### Crystals that contain indium: density of states near the Fermi level and formation energy from calculation

We calculated the density of states near the Fermi level and formation energy of 8 crystals that contain indium using PBE as implemented in GPAW 26.7.0. The table below collects the values.

```
crystal    structure  DOS within 0.2 eV of the Fermi level (states/eV per atom)  formation energy (eV/atom)
Ba2VInO6      P4/mmm                                                      0.099                      -2.290
Zr2InNi2      P4/mbm                                                      0.655                      -0.536
KInCuS3         Imm2                                                      0.382                      -0.376
BaHfInSn2       Cmmm                                                      0.657                      -0.237
In2SbAs         C222                                                      0.416                       0.023
In2AgSn        P-3m1                                                      0.430                       0.053
In2Cd3         P-3m1                                                      0.403                       0.060
In2TeC          R-3m                                                      0.345                       0.634
```

Across these crystals, the formation energy and the density of states near the Fermi level appeared to vary independently. At one end of the range was BaHfInSn2, with a density of states near the Fermi level of 0.657 states/eV per atom. At the other was Ba2VInO6, with 0.099 states/eV per atom.